Crystals of space group Cm that contain arsenic compared by lattice parameter b and lattice parameter a

The table lists the lattice parameter b and lattice parameter a of 7 crystals of space group Cm that contain arsenic. All values were calculated with PBE in ABINIT.

| crystal | b (Å) | a (Å) |
|---|---|---|
| In4SbAsP2 | 4.368 | 14.49 |
| GaIn3As2P2 | 4.205 | 13.96 |
| Al4AsP3 | 3.934 | 13.04 |
| Ga4SbAsP2 | 4.061 | 13.49 |
| In4AsP3 | 4.255 | 14.11 |
| Al4SbAsP2 | 4.055 | 13.43 |
| Ga4Sb3As | 4.309 | 16.00 |

In4SbAsP2 has the largest lattice parameter b, 4.368 Å. Al4AsP3 has the smallest lattice parameter b, 3.934 Å. Lattice parameter b and lattice parameter a mostly rise together. A larger lattice parameter b usually comes with a larger lattice parameter a. Compare In4SbAsP2 with Ga4Sb3As. The lattice parameter b of In4SbAsP2 is larger, at 4.368 Å against 4.309 Å. But its lattice parameter a is smaller, at 14.49 Å against 16.00 Å.